### Change in volume per atom, distance to the site's neighbours, maximum atomic spin moment and gap between filled and empty levels of point defects in crystals that contain oxygen: calculated values

The table below lists the change in volume per atom, distance to the site's neighbours, maximum atomic spin moment and gap between filled and empty levels of 8 point defects in crystals that contain oxygen. All values were calculated with PBEsol in the unnamed code.

| crystal | crystal structure | defect | change in volume (%) | mean distance to neighbours (Å) | max. spin moment of an atom (μB) | gap between filled and empty levels (eV) |
|---|---|---|---|---|---|---|
| MgSiO3 | R-3 | Sb-doped, cell of 40 atoms | 4.400 | 2.0860 | 0.140 | 0.214 |
| HfO2 | P4_2/nmc | Er-doped, cell of 24 atoms | 0.797 | 2.2193 | 3.057 | 0.259 |
| RbReO4 | I4_1/a | W-doped, cell of 48 atoms | -0.020 | 1.7866 | 0.197 | 0.055 |
| Na2BiSbO4 | C2 | N-doped, cell of 32 atoms | -0.141 | 2.2603 | 0.260 | 0.199 |
| GdBi2ClO4 | P4/mmm | 12.5% Sn, −3% biaxial strain in the (001) plane | -0.567 | 2.0965 | 6.798 | 0.349 |
| CaCdC2O6 | R-3 | Ag-doped, cell of 40 atoms | -0.711 | 2.3247 | 0.369 | 0.000 |
| LaAlO3 | R-3c | Er-doped, cell of 40 atoms | -0.807 | 2.6354 | 2.815 | 0.701 |
| BiFeO3 | R3c | K-doped, cell of 40 atoms | -1.529 | 2.6671 | 3.347 | 0.101 |

The table shows a tendency for the change in volume per atom to decrease as the distance to the site's neighbours increases, such that crystals with a larger distance to the site's neighbours mostly have a smaller change in volume per atom. One deviation concerns Sb-doped MgSiO3 and W-doped RbReO4. The distance to the site's neighbours is larger for Sb-doped MgSiO3, at 2.0860 Å against 1.7866 Å, but the change in volume per atom of Sb-doped MgSiO3, 4.400 %, is larger than that of W-doped RbReO4, -0.020 %.

For Sb-doped MgSiO3 the distance to the site's neighbours is 2.0860 Å and for GdBi2ClO4 with 12.5% Sn it is 2.0965 Å, almost the same value, while the change in volume per atom amounts to 4.400 % for the former and -0.567 % for the latter. Among the crystals in the table, Sb-doped MgSiO3 has the largest change in volume per atom, at 4.400 %, and K-doped BiFeO3 has the smallest change in volume per atom, at -1.529 %.